Below are 10 films with (001) faces with their ionisation energy, band gap and electron affinity. The values come from calculations with HSE06@PBE, run in GPAW 26.7.0. The crystal structures used here were relaxed beforehand with PBEsol.

```
crystal        crystal structure              film  ionisation energy (eV)  band gap (eV)  electron affinity (eV)
PdPtSe4(001)              P2_1/c            11.8 Å                    5.17           0.74                   4.433
SiGe(001)                   C2/m  20.1 Å, H-capped                    4.93           1.39                   3.547
LiInO2(001)             I4_1/amd             4.6 Å                    6.31           1.96                   4.355
AlGaInN3(001)               P2_1             4.9 Å                    6.68           2.43                   4.259
SnO2(001)                 rutile             6.4 Å                    8.35           2.44                   5.907
Ge(001)                 P4_32_12   5.3 Å, H-capped                    5.60           2.56                   3.046
HfGeO4(001)               I4_1/a             7.8 Å                    8.85           5.55                   3.298
CaSeO4(001)               I4_1/a             8.7 Å                    8.97           5.57                   3.400
ZrO2(001)                 P2_1/c             5.2 Å                    8.33           5.90                   2.426
ZrSiO4(001)               I4_1/a            10.5 Å                    8.71           6.27                   2.438
```

Crystals with a larger electron affinity mostly have a smaller band gap. Not every pair fits. For SnO2(001) the electron affinity is 5.907 eV, for SiGe(001) it is 3.547 eV, so SnO2(001) has the larger electron affinity. Its band gap, 2.44 eV, is still larger than that of SiGe(001), 1.39 eV.